Below are the ionisation energy, surface energy and band gap of 14 films that contain oxygen. These were computed, not measured. We used PBEsol as run in the unnamed plane-wave code.

| crystal | crystal structure | film | ionisation energy (eV) | surface energy (J/m²) | band gap (eV) |
|---|---|---|---|---|---|
| WO3(100) | P4/ncc | 7.9 Å | 8.541 | 0.914 | 1.900 |
| HfTiO4(010) | Pc | 14.8 Å | 7.337 | 1.519 | 2.964 |
| Ge2SnO6(001) | C2/c | 7.9 Å | 7.202 | 1.366 | 1.037 |
| ZrTiO4(110) | C2/m | 11.0 Å | 7.103 | 0.753 | 3.286 |
| HfO2(101) | P4_2/nmc | 11.7 Å | 6.798 | 1.239 | 4.175 |
| ZnO(110) | P4_2/mnm | 5.9 Å | 6.425 | 0.964 | 1.551 |
| TiO2(001) | I4_1/amd | 14.3 Å | 6.233 | 1.192 | 1.415 |
| LiAlO2(11-20) | R-3m | 5.6 Å | 5.959 | 2.104 | 3.516 |
| SrHfO3(100) | Pnma | 8.7 Å | 5.881 | 1.361 | 3.636 |
| Li2HIO(001) | Pnma | 13.0 Å | 5.835 | 0.221 | 3.853 |
| Nb2O5(010) | Pmmn | 6.4 Å | 5.814 | 0.748 | 1.838 |
| TiCrO4(100) | Pmn2_1 | 5.8 Å | 5.483 | 1.062 | 0.205 |
| InAgO2(11-20) | R-3m | 8.2 Å | 5.071 | 0.957 | 0.470 |
| LaY3O6(11-20) | P3m1 | 3.7 Å | 4.517 | 1.133 | 2.897 |

The highest surface energy belonged to LiAlO2(11-20). It came to 2.104 J/m². The lowest belonged to Li2HIO(001), at 0.221 J/m². Ionisation energy and surface energy showed no clear relation in this table. The ionisation energy was almost equal for SrHfO3(100) (5.881 eV) and Li2HIO(001) (5.835 eV). The surface energy was not: 1.361 J/m² and 0.221 J/m².